**Longitudinal speed of sound, elastic constant C33 and maximum zone-centre phonon frequency without LO shift in a set of crystals that contain scandium**

In the following table I have gathered the longitudinal speed of sound, elastic constant C33 and maximum zone-centre phonon frequency without LO shift of 18 crystals that contain scandium, which were obtained from PET-MAD-S 1.6+D3(BJ) calculations carried out in UPET.

```
crystal     structure  longitudinal speed of sound (km/s)  C33 (GPa)  max. phonon at Γ, no LO shift (cm⁻¹)
MgScSe2I        I-4m2                               4.022         99                                   295
ScInS2           R-3m                               4.713        111                                   312
ScInO3            R32                               7.090        249                                   636
Sc4GaN5           R3m                               7.425        265                                   697
ScAl2F9        P4/mmm                               8.405        299                                   761
Y2ScInN4        I-4m2                               7.362        334                                   471
Sc3Ga3WO12         R3                               6.720        340                                   892
Y2ScInN4          R3m                               7.120        342                                   621
Lu2ScInN4       I-4m2                               6.238        345                                   507
YScN2          P4/nmm                               8.169        352                                   623
ScInN2           R-3m                               7.371        384                                   616
YSc2N3          P-3m1                               8.671        391                                   645
Sc4GaN5        I4/mmm                               9.314        406                                   710
ScGaInN3         P3m1                               7.344        437                                   660
Sc4AlN5        I4/mmm                              10.178        437                                   783
YSc2Al2N5        R-3m                               9.218        468                                   745
ScAl2InN4        R-3m                               8.872        519                                   757
Sc2Al2GaN5       R-3m                               9.735        551                                   758
```

Of all the crystals in the table, Sc2Al2GaN5 has the highest elastic constant C33 at 551 GPa, while MgScSe2I has the lowest elastic constant C33 at 99 GPa. There is a tendency in the table for a higher elastic constant C33 to go together with a higher longitudinal speed of sound, even if not every crystal fits it.

Lu2ScInN4 does not follow this trend, however: its elastic constant C33 is higher than that of Sc4GaN5 (R3m) (345 GPa against 265 GPa), yet its longitudinal speed of sound, 6.238 km/s, is lower than the 7.425 km/s of Sc4GaN5 (R3m). The mean elastic constant C33 of the other crystals is 220 GPa, while the 13 that contain nitrogen reach a mean of 402 GPa.